### Elastic constant C12, elastic constant C11, Young's modulus and volume per atom for crystals that contain germanium, as calculated

The following table holds 12 crystals that contain germanium. For each of them the elastic constant C12, elastic constant C11, Young's modulus and volume per atom were calculated with PBE, and the program used was CP2K.

```
crystal    structure  C12 (GPa)  C11 (GPa)  Young's modulus (GPa)  volume per atom (Å³)
Ge2PbC3         P3m1       58.8     270.63                 237.82                  14.6
HfGeN2        P4/mmm      131.5     324.06                 219.38                  11.9
TiZn2GeO6         R3      147.4     330.40                 214.03                  10.3
CoGe           P2_13      104.3     212.58                 178.80                  12.6
ZrGeO4         I-4m2       87.6     272.39                 137.39                  13.0
SiGe          P6_3mc       39.1     159.33                 135.60                  22.0
HfGe       rock salt       37.2     269.41                 128.63                  20.1
Si3Ge4Sn       P-43m       40.3     112.95                 115.02                  23.8
Hf2GeSn          R3m       58.2     114.08                 104.54                  23.0
Ge2TeSe         R-3m       20.3     107.54                 101.32                  25.1
TiGeO4         F-43m       84.6     111.52                  58.66                  23.2
GeSnPb2          R3m       24.9      48.28                  32.82                  36.9
```

The elastic constant C12 is highest for TiZn2GeO6, at 147.4 GPa, and lowest for Ge2TeSe, at 20.3 GPa. The volume per atom and the elastic constant C12 tend to move in opposite directions: crystals with a larger volume per atom usually have a lower elastic constant C12. TiGeO4 and HfGe go against this. Although TiGeO4 has the larger volume per atom of the two (23.2 Å³ and 20.1 Å³), its elastic constant C12 of 84.6 GPa is higher than the 37.2 GPa of HfGe. Splitting the table in two, we find a mean elastic constant C12 of 106.5 GPa for the 3 crystals that contain oxygen and of 57.2 GPa for the rest.